The values below are effective hole mass, mean nearest-neighbour distance and band gap of 18 crystals of four elements, computed with r2SCAN as implemented in VASP.

| crystal | structure | hole mass (mₑ) | mean nearest-neighbour distance (Å) | band gap (eV) |
|---|---|---|---|---|
| NaLaZr2O6 | Pmma | 1.85 | 2.1585 | 4.1 |
| TaNbAg2O6 | R32 | 1.77 | 2.0798 | 1.8 |
| LaAl4Bi3O12 | Im-3m | 1.20 | 2.0376 | 2.9 |
| YScGa2O6 | P-3m1 | 1.19 | 1.9850 | 3.3 |
| Ag6AsPS8 | Pm | 0.93 | 2.2727 | 1.1 |
| KNaH2Se2 | Pm | 0.81 | 1.9448 | 3.0 |
| ScAlGa2O6 | P-6m2 | 0.79 | 1.9523 | 3.2 |
| Al3Ga2InN6 | Cm | 0.76 | 1.9126 | 2.5 |
| Li2BiSbO4 | Pmma | 0.58 | 2.1395 | 0.7 |
| Mg6Te4SeS | P3 | 0.54 | 2.6155 | 2.6 |
| MgZnHgS3 | P3m1 | 0.45 | 2.4090 | 1.3 |
| LaZnPO | P4/nmm | 0.44 | 2.4213 | 0.9 |
| YSc2AlN4 | Pmm2 | 0.35 | 2.2071 | 0.7 |
| Al2Ga2InP5 | R3m | 0.34 | 2.3777 | 1.6 |
| AlGaCdTe4 | I-4 | 0.33 | 2.6658 | 1.9 |
| Ga2CuPSe2 | I-4m2 | 0.24 | 2.3796 | 0.6 |
| Al3Ga3SbAs5 | Cm | 0.19 | 2.4684 | 0.9 |
| In6SbAsP4 | C222 | 0.10 | 2.5969 | 0.5 |

As a tendency, effective hole mass and mean nearest-neighbour distance move in opposite directions across these crystals. The tendency does not hold for NaLaZr2O6 and Al3Ga2InN6. With 1.85 mₑ against 0.76 mₑ, NaLaZr2O6 leads in effective hole mass, while its mean nearest-neighbour distance of 2.1585 Å is larger than the 1.9126 Å of Al3Ga2InN6. The largest mean nearest-neighbour distance in the table belongs to AlGaCdTe4 (2.6658 Å), the smallest to Al3Ga2InN6 (1.9126 Å).

These calculations do not show whether all of these crystals can be made, and some exist only on paper.